We calculate the elastic constant C11, shear modulus, elastic constant C44 and volume per atom of 9 crystals of three elements with LDA in CP2K 2026.2, and the table below gives the results.

| crystal | C11 (GPa) | shear modulus (GPa) | C44 (GPa) | volume per atom (Å³) |
|---|---|---|---|---|
| Ti2CO (R-3m) | 485 | 162 | 172.09 | 9.499 |
| AlIn3N4 (Pm-3m) | 327 | 124 | 150.65 | 11.541 |
| Al4PN3 (P-43m) | 233 | 90 | 122.85 | 12.280 |
| Al2GaNi2 (P3m1) | 274 | 93 | 88.18 | 12.953 |
| YAlN2 (P-6m2) | 214 | 58 | 124.90 | 13.506 |
| GaIn3H12 (R-3m) | 62 | 23 | 21.26 | 15.231 |
| Si2SnC (I-42d) | 210 | 81 | 105.57 | 16.218 |
| GaInS2 (P4/mmm) | 114 | 29 | 23.56 | 19.297 |
| YScAs2 (P4/mmm) | 166 | 59 | 41.29 | 21.272 |

The volume per atom ranges from 9.499 Å³ for Ti2CO to 21.272 Å³ for YScAs2. Crystals with a higher elastic constant C11 mostly have a smaller volume per atom. The tendency does not hold for YScAs2 and GaIn3H12. Although YScAs2 has the higher elastic constant C11 of the two, 166 GPa against 62 GPa, its volume per atom of 21.272 Å³ is larger than the 15.231 Å³ of GaIn3H12. Averaged over the 4 crystals that contain aluminium, the volume per atom is 12.570 Å³, against 16.303 Å³ for the remaining crystals.